For 7 nitrogen-doped crystals that contain carbon, the change in volume per atom and substitution energy were calculated with PET-OMAD-S using UPET 0.3.1. The values are given below.

```
crystal,crystal structure,defect,change in volume (%),substitution energy (eV)
Si3Ge2C,P3m1,"N-doped, +2.25% biaxial strain in the (0001) plane, cell of 24 atoms",0.13,-1.8
NbSi3C4,P3m1,"N-doped, cell of 32 atoms",-0.66,-2.2
Ta2NbC3,I4/mmm,"N-doped, cell of 30 atoms",-0.18,-1.2
Al3InC3,P-6m2,"N-doped, cell of 28 atoms",-1.09,-3.0
Re2C,P6_3/mmc,"N-doped, cell of 24 atoms",-0.13,-0.2
Si2Ge2SnC,P3m1,"N-doped, cell of 24 atoms",0.40,-0.8
Si3Ge2Sn2C3,P3m1,"N-doped, cell of 30 atoms",0.17,-0.8
```

In terms of change in volume per atom, N-doped Si2Ge2SnC comes out on top with 0.40 %, and N-doped Al3InC3 at the bottom with −1.09 %. Where a crystal has a higher substitution energy than another, its change in volume per atom is in most cases larger as well. An exception is found for N-doped Re2C and N-doped Si2Ge2SnC: N-doped Re2C has the higher substitution energy of the two (−0.2 eV against −0.8 eV), yet its change in volume per atom is smaller (−0.13 % against 0.40 %). The mean change in volume per atom is 0.23 % for the 3 crystals that contain germanium and −0.52 % for all others in the table. Only neutral defects are considered. Their energies are for atoms exchanged with the pure elements.